## Formation energy, Debye temperature and longitudinal speed of sound, calculated for crystals of three elements

The table gives formation energy, Debye temperature and longitudinal speed of sound for 12 crystals of three elements, calculated with LDA in VASP.

```
crystal   structure  formation energy (eV/atom)  elastic Debye temperature (K)  longitudinal speed of sound (km/s)
AlGa2N3        P3m1                      −1.118                            695                               8.204
PbClF        P4/nmm                      −1.993                            222                               3.617
Mg2SeS          R3m                      −1.368                            288                               5.302
CsYTe2         R-3m                      −1.433                            186                               3.271
Ge2SeS       P4/mmm                      −0.273                            383                               5.191
PtIrSi2      Pmn2_1                      −0.788                            398                               5.406
FeRuSe4        P2/m                      −0.498                            455                               5.993
HfTiN2       P4/mmm                      −2.159                            656                               7.395
ZnCd3Te4      P-43m                      −0.360                            180                               3.454
Al2CoCu      P4/mmm                      −0.467                            528                               6.673
NaLi2As     Heusler                      −0.652                            422                               5.190
Co3NiSi2     P2_1/m                      −0.604                            582                               7.198
```

Longitudinal speed of sound ranges from 3.271 km/s for CsYTe2 to 8.204 km/s for AlGa2N3. Where the longitudinal speed of sound is higher, the Debye temperature is mostly higher too. Mg2SeS and NaLi2As go against this tendency. The longitudinal speed of sound of Mg2SeS is 5.302 km/s and that of NaLi2As is 5.190 km/s, but the Debye temperature of Mg2SeS, 288 K, is lower than that of NaLi2As, 422 K.